Computed density and volume per atom for crystals of two elements

For 8 crystals of two elements, the density and volume per atom were calculated with PBE-EpsX using VASP 6.6.1, and the results are collected below. The mean atomic mass was obtained from the formula of each crystal, not calculated.

| crystal | structure | mean atomic mass (u) | density (g/cm³) | volume per atom (Å³) |
|---|---|---|---|---|
| BN | zinc blende | 12 | 3.5 | 5.84 |
| GaP | zinc blende | 50 | 4.0 | 20.72 |
| PbSe | rock salt | 143 | 7.9 | 29.92 |
| GaAs | zinc blende | 72 | 5.1 | 23.69 |
| ZnSe | zinc blende | 72 | 5.1 | 23.43 |
| BAs | zinc blende | 43 | 5.2 | 13.80 |
| SrTe | CsCl type | 108 | 5.2 | 34.16 |
| PbTe | rock salt | 167 | 7.9 | 35.28 |

A mean density of 4.6 g/cm³ holds for the 5 crystals that have the zinc-blende structure, compared with 7.0 g/cm³ for the remaining ones. A higher density mostly goes with a higher mean atomic mass, though not in every case.

Compared with GaAs, BAs has a higher density (5.2 g/cm³ versus 5.1 g/cm³) and yet a lower mean atomic mass (43 u versus 72 u). Density equals the mean atomic mass divided by the volume per atom. With mass in u and volume in Å³, multiplying by 1.6605 gives g/cm³.